This table holds calculated density of states near the Fermi level, substitution energy, change in volume per atom and distance to the site's neighbours for 14 carbon-doped crystals that contain nitrogen. The calculations used PBEsol as implemented in VASP 6.6.1.

```
crystal    crystal structure                                                               defect  DOS within 0.4 eV of the Fermi level (states/eV per atom)  substitution energy (eV)  change in volume (%)  mean distance to neighbours (Å)
B4PN3                   Pmm2                                            C-doped, cell of 32 atoms                                                        0.0                      -1.9                 -4.47                            1.628
TaNb4N5                P-6m2                                            C-doped, cell of 40 atoms                                                        0.2                       1.9                  0.20                            2.213
Sc3Te3N                P-62m                                            C-doped, cell of 28 atoms                                                        0.2                       3.7                 -0.22                            2.026
TaN                NiAs type  C-doped, −1.5% biaxial strain in the (0001) plane, cell of 36 atoms                                                        0.2                       1.7                 -0.02                            2.208
Nb2MoN3                P-6m2                                            C-doped, cell of 24 atoms                                                        0.2                       0.6                  0.24                            2.194
ZrN                rock salt                                            C-doped, cell of 32 atoms                                                        0.3                       1.7                  0.49                            2.271
TiTaWN3                 P3m1                                            C-doped, cell of 24 atoms                                                        0.3                       0.8                  0.36                            2.197
ZrHf2TiN4               Pmmm                                            C-doped, cell of 32 atoms                                                        0.3                       1.6                  0.49                            2.188
TiMoN                   P3m1                                            C-doped, cell of 27 atoms                                                        0.4                       1.2                  0.32                            2.088
Ti2TaWN4                P3m1                                            C-doped, cell of 32 atoms                                                        0.4                       1.3                  0.35                            2.171
ZrTiVN3                 P3m1                                            C-doped, cell of 24 atoms                                                        0.5                       1.4                  0.54                            2.057
SrN2                  I4/mmm                                            C-doped, cell of 24 atoms                                                        0.5                       0.4                  1.29                            1.214
Hf3AlN                  Cmcm                                            C-doped, cell of 30 atoms                                                        0.5                       2.0                  0.67                            2.244
Zr2N                P4_2/mnm                                            C-doped, cell of 24 atoms                                                        0.5                       2.2                  0.73                            2.278
```

In most cases, the change in volume per atom is larger where the density of states near the Fermi level is higher. One case against the trend: for C-doped TiMoN the density of states near the Fermi level is 0.4 states/eV per atom and the change in volume per atom is 0.32 %, for C-doped ZrN the density of states near the Fermi level is 0.3 states/eV per atom and the change in volume per atom is 0.49 %. The higher density of states near the Fermi level here comes with the smaller change in volume per atom. The largest change in volume per atom belongs to C-doped SrN2, at 1.29 %. The smallest change in volume per atom belongs to C-doped B4PN3, at -4.47 %.

The defects considered are neutral, and atoms are exchanged with the pure elements.